In this experiment 10 crystals of space group P1 that contain oxygen were calculated with PBE in the unnamed plane-wave code, and their band gap and density are set out below.

\begin{tabular}{lrr}
\hline
crystal & band gap (eV) & density (g/cm³) \\
\hline
Al8O11 & 3.6 & 3.7 \\
HfSi3O8 & 5.0 & 2.9 \\
Ta3Au2AsO13 & 1.6 & 7.7 \\
CaHf7O15 & 3.2 & 8.8 \\
Hf6Al2O15 & 4.2 & 8.1 \\
Zr7O16 & 0.0 & 5.1 \\
HfIn4SiO6 & 0.9 & 5.5 \\
Ba2V3Tl5O12 & 2.8 & 5.4 \\
Mg2Ti3O3 & 0.0 & 3.8 \\
Hf2O3 & 0.3 & 9.9 \\
\hline
\end{tabular}

No clear relation between the band gap and the density appears in this table.